Below you will find 9 point defects in crystals that contain arsenic. Their change in volume per atom and distance to the site's neighbours were calculated with PBEsol, and the unnamed code was the program used.

| crystal | crystal structure | defect | change in volume (%) | mean distance to neighbours (Å) |
|---|---|---|---|---|
| GaAs | I-4m2 | Fe-doped, +3% biaxial strain in the (001) plane, cell of 32 atoms | −0.71 | 2.39 |
| Al2GaIn2As5 | R3m | Zn-doped, cell of 30 atoms | −1.98 | 2.42 |
| In6As5P | P3m1 | Ga-doped, cell of 48 atoms | −0.87 | 2.47 |
| Al2SbAs | P3m1 | 4.17% Zn | −0.42 | 2.48 |
| Cd2Si2As3P | C2 | Ge-doped, cell of 32 atoms | 0.98 | 2.48 |
| ZnCdSn2As4 | I-4 | Al-doped, cell of 40 atoms | 0.71 | 2.49 |
| Ga2CuAsSe2 | I-4m2 | Sn-doped, cell of 54 atoms | 1.05 | 2.53 |
| MoAs | P6_3/mmc | Sb-doped, cell of 32 atoms | 2.86 | 2.70 |
| In2SbAs | P3m1 | Sn-doped, cell of 36 atoms | −0.09 | 2.75 |

One trend stands out: when the change in volume per atom is larger, the distance to the site's neighbours is in most cases larger too. Looking closely, Ge-doped Cd2Si2As3P and Sn-doped In2SbAs do not fit the pattern. The change in volume per atom is 0.98 % for Ge-doped Cd2Si2As3P and −0.09 % for Sn-doped In2SbAs, while the distance to the site's neighbours is 2.48 Å for Ge-doped Cd2Si2As3P and 2.75 Å for Sn-doped In2SbAs, so the distance to the site's neighbours of Ge-doped Cd2Si2As3P is smaller.